# Crystals of space group C2: band gaps

Using RPBE as implemented in SIESTA, we obtain the band gaps of 12 crystals of space group C2, shown in the table. The calculations start from structures relaxed with PBEsol. The calculations do not produce the mean atomic mass, which follows from the chemical formula.

```json
[
  {"crystal": "LuSbAs", "mean atomic mass (u)": 123.9, "band gap (eV)": 0.0},
  {"crystal": "ZrHf2CN2", "mean atomic mass (u)": 81.4, "band gap (eV)": 0.0},
  {"crystal": "TaNb3P4", "mean atomic mass (u)": 72.9, "band gap (eV)": 0.0},
  {"crystal": "TaNbAl2S8", "mean atomic mass (u)": 48.7, "band gap (eV)": 1.5},
  {"crystal": "CdSi2PbO7", "mean atomic mass (u)": 44.3, "band gap (eV)": 1.3},
  {"crystal": "Ti2Si3Ge", "mean atomic mass (u)": 42.1, "band gap (eV)": 0.0},
  {"crystal": "HfCdSi2O7", "mean atomic mass (u)": 41.7, "band gap (eV)": 4.0},
  {"crystal": "CdSi2SnO7", "mean atomic mass (u)": 36.3, "band gap (eV)": 2.9},
  {"crystal": "Si2GeSnO8", "mean atomic mass (u)": 31.3, "band gap (eV)": 3.5},
  {"crystal": "Ge3CO8", "mean atomic mass (u)": 29.8, "band gap (eV)": 3.6},
  {"crystal": "TiSiO4", "mean atomic mass (u)": 23.3, "band gap (eV)": 3.9},
  {"crystal": "Si3CO8", "mean atomic mass (u)": 18.7, "band gap (eV)": 6.1}
]
```

Close agreement in mean atomic mass, 42.1 u for Ti2Si3Ge and 41.7 u for HfCdSi2O7, comes with a clear difference in band gap, 0.0 eV and 4.0 eV. A higher mean atomic mass largely goes together with a smaller band gap, though not for every pair of crystals. The tendency does not hold for TaNbAl2S8 and Ti2Si3Ge. With a mean atomic mass of 48.7 u, TaNbAl2S8 exceeds Ti2Si3Ge (42.1 u) in this respect, but its band gap of 1.5 eV is larger than that of Ti2Si3Ge, which is 0.0 eV. The mean band gap is 3.6 eV among the 7 crystals that contain oxygen and 0.3 eV among the others.